# Debye temperature, longitudinal speed of sound and Poisson's ratio of crystals that contain mercury

Using UPET 0.3.1 with PET-OMAD-S, we calculated the Debye temperature, longitudinal speed of sound and Poisson's ratio for 10 crystals that contain mercury. The table shows what came out. Unlike the other columns, the mean atomic mass is not calculated here but taken from the formula.

\begin{tabular}{lrrrr}
\hline
crystal & elastic Debye temperature (K) & longitudinal speed of sound (km/s) & mean atomic mass (u) & Poisson's ratio \\
\hline
Hg2TeSe (P-4m2) & 132.8 & 2.8 & 151.94 & 0.37 \\
Hg4TeSe2S (P3m1) & 136.9 & 2.8 & 140.00 & 0.38 \\
HgPd5 (P3m1) & 215.8 & 4.1 & 122.12 & 0.41 \\
Mg2ZnHgTe4 (Cm) & 163.6 & 3.2 & 103.12 & 0.35 \\
AlIn3Hg2Se8 (C2) & 179.4 & 2.9 & 100.31 & 0.27 \\
CdHgS2 (Cm) & 177.7 & 3.6 & 94.28 & 0.38 \\
Ca3Cd2Hg (P-3m1) & 209.9 & 3.3 & 90.94 & 0.27 \\
Al3InHg2Se8 (C2) & 207.0 & 3.2 & 87.77 & 0.26 \\
Mg3Cd5Hg2Se8S2 (Pm) & 179.8 & 3.6 & 86.60 & 0.38 \\
KHgCl3 (cubic perovskite) & 169.2 & 3.4 & 69.21 & 0.37 \\
\hline
\end{tabular}

AlIn3Hg2Se8 and CdHgS2 have nearly the same Debye temperature (179.4 K and 177.7 K) but clearly different longitudinal speeds of sound: 2.9 km/s and 3.6 km/s. On the whole, the longitudinal speed of sound goes up with the Debye temperature: where the Debye temperature is higher, the longitudinal speed of sound tends to be higher too. The tendency does not hold everywhere. Compare Al3InHg2Se8 and CdHgS2: the Debye temperature is 207.0 K for Al3InHg2Se8 and 177.7 K for CdHgS2, while the longitudinal speed of sound is 3.2 km/s for Al3InHg2Se8 and 3.6 km/s for CdHgS2, so the longitudinal speed of sound of Al3InHg2Se8 is lower. We find a further case in AlIn3Hg2Se8 and KHgCl3. With 179.4 K, the Debye temperature of AlIn3Hg2Se8 is higher than the 169.2 K of KHgCl3, yet the longitudinal speed of sound of AlIn3Hg2Se8, 2.9 km/s, is lower than that of KHgCl3, 3.4 km/s.